Computed elastic constant C11 and elastic constant C44 of selected crystals of space group P-43m that contain carbon

The elastic constant C11 and elastic constant C44 of 11 crystals of space group P-43m that contain carbon were obtained from PET-OMAD-S calculations performed with UPET and are collected in the table.

| crystal | C11 (GPa) | C44 (GPa) |
|---|---|---|
| GeSn4C3 | 147.15 | 66.6 |
| HfTi3C4 | 203.16 | 61.7 |
| SiSn3C4 | 227.10 | 114.3 |
| HfNb3C4 | 247.28 | 71.6 |
| Si5C3 | 259.81 | 134.9 |
| Ta3SiC4 | 291.17 | 83.7 |
| HfW3C4 | 301.34 | 29.3 |
| Ge3C5 | 414.75 | 219.0 |
| SnC7 | 458.11 | 237.0 |
| Si3C5 | 461.72 | 279.7 |
| SiC7 | 670.92 | 356.6 |

A tendency is observed for the elastic constant C11 to be higher where the elastic constant C44 is higher. SiSn3C4 goes against this: its elastic constant C44 is higher than that of HfW3C4 (114.3 GPa against 29.3 GPa), yet its elastic constant C11 is lower (227.10 GPa against 301.34 GPa). Among the crystals listed, the elastic constant C11 is highest for SiC7, at 670.92 GPa, and lowest for GeSn4C3, at 147.15 GPa.